I've put the maximum zone-centre phonon frequency without LO shift, density and elastic constant C11 of 15 crystals of space group R-3m that contain carbon into the table below. The figures come from MACE-MPA-0 calculations run in MACE.

```
crystal    max. phonon at Γ, no LO shift (cm⁻¹)  density (g/cm³)  C11 (GPa)
Al4WC5                                    574.4              5.8        289
Zr2CO                                     531.2              6.9        357
Hf2CO                                     453.5             13.1        381
Ti2CO                                     555.9              5.1        391
NbAlC2                                    638.2              5.6        401
LuNbC2                                    598.2              9.5        412
TiV2C2                                    630.8              5.4        455
TiCrC2                                    614.4              5.8        464
Zr3NbC2N2                                 574.3              7.1        473
Hf5CN4                                    500.8             13.5        475
Zr3Hf2C5                                  662.9              8.8        531
Nb2V2MoC5                                 628.7              7.2        538
Hf3Nb2C5                                  686.8             10.7        541
HfNb4C5                                   663.6              8.7        545
Zr3Ta5C8                                  685.6             11.2        615
```

Broadly, the higher the maximum zone-centre phonon frequency without LO shift, the higher the elastic constant C11, though the rule is not strict. Take NbAlC2 and Hf5CN4, which do not fit: the maximum zone-centre phonon frequency without LO shift of NbAlC2 is higher (638.2 cm⁻¹, against 500.8 cm⁻¹ for Hf5CN4), whilst its elastic constant C11 is lower (401 GPa, against 475 GPa). Of all the crystals here, Zr3Ta5C8 has the highest elastic constant C11 (615 GPa) and Al4WC5 the lowest (289 GPa).